## Crystals of three elements: calculated density and elastic constant C44

Calculated values only: density and elastic constant C44 of 6 crystals of three elements, obtained with the unnamed plane-wave code at the r2SCAN+rVV10 level.

```
crystal,density (g/cm³),C44 (GPa)
GaAlP2 (P3m1),3.247,42.6
Al2CdS4 (spinel),3.615,57.4
CaTiO3 (cubic perovskite),3.976,107.3
Ca4Bi2O (I4/mmm),5.404,28.5
CdPbI4 (P3m1),5.894,5.9
CsAuO (I4/mmm),7.353,5.9
```

Crystals with a higher elastic constant C44 mostly have a lower density, though not in every case. Compare CaTiO3 with GaAlP2. The elastic constant C44 of CaTiO3 is 107.3 GPa, that of GaAlP2 42.6 GPa, and yet the density of CaTiO3 (3.976 g/cm³) is higher than that of GaAlP2 (3.247 g/cm³). Splitting the table, the 3 crystals that contain oxygen give a mean density of 5.578 g/cm³, and the remaining ones 4.252 g/cm³.